For 19 crystals that contain antimony, the band gap, longitudinal speed of sound and shear modulus were obtained from PBEsol calculations in Quantum ESPRESSO and are collected in the following table. Unlike the other columns, the mean atomic mass is determined by the composition alone and was not calculated.

\begin{tabular}{lrrrr}
\hline
crystal & band gap (eV) & longitudinal speed of sound (km/s) & shear modulus (GPa) & mean atomic mass (u) \\
\hline
In6Sb5P (Pmm2) & 0.0 & 3.649 & 21.5 & 110.7 \\
Sc4Sb3P (Pm-3m) & 0.0 & 5.103 & 43.3 & 72.0 \\
GaIn3Sb2P2 (Amm2) & 0.0 & 4.114 & 26.4 & 90.0 \\
AuSb2 (Pa-3) & 0.0 & 3.563 & 28.5 & 146.8 \\
PtSb2 (Pa-3) & 0.0 & 4.354 & 62.1 & 146.2 \\
Ga4SbN3 (P-43m) & 0.0 & 5.335 & 41.3 & 55.3 \\
Nb3Sb (Pm-3n) & 0.0 & 5.753 & 89.2 & 100.1 \\
ZnAlSbS (R3m) & 0.0 & 4.732 & 28.1 & 61.5 \\
B2SbP (R3m) & 0.3 & 7.449 & 109.4 & 43.6 \\
Ca3SbN (Pm-3m) & 0.3 & 5.902 & 53.4 & 51.2 \\
Al2GaSb2As (I-4m2) & 0.4 & 4.734 & 32.8 & 73.7 \\
AlBSbP (P3m1) & 0.6 & 6.420 & 58.8 & 47.6 \\
LiBeSb (P4/nmm) & 0.6 & 4.122 & 23.4 & 45.9 \\
Li3Sb (Fm-3m) & 0.7 & 4.518 & 27.9 & 35.6 \\
B4SbP3 (P-43m) & 0.8 & 8.870 & 132.9 & 32.2 \\
ZrCoSb (half-Heusler) & 1.1 & 5.670 & 86.1 & 90.6 \\
AlSb (zinc blende) & 1.1 & 4.677 & 29.3 & 74.4 \\
B12SbP (R3m) & 2.6 & 10.560 & 159.0 & 20.2 \\
NaSbF6 (Fm-3m) & 5.0 & 3.396 & 8.8 & 32.3 \\
\hline
\end{tabular}

- Of all entries, B12SbP shows the highest shear modulus (159.0 GPa) and NaSbF6 the lowest (8.8 GPa).
- On the whole, crystals with a higher shear modulus are found to have a higher longitudinal speed of sound.
- An exception is found for PtSb2 and Ga4SbN3. The shear modulus of PtSb2 is higher (62.1 GPa against 41.3 GPa), yet its longitudinal speed of sound is lower (4.354 km/s against 5.335 km/s).
- Averaged over the 4 crystals that contain boron, the shear modulus is 115.0 GPa. For the rest of the table, the average is 40.1 GPa.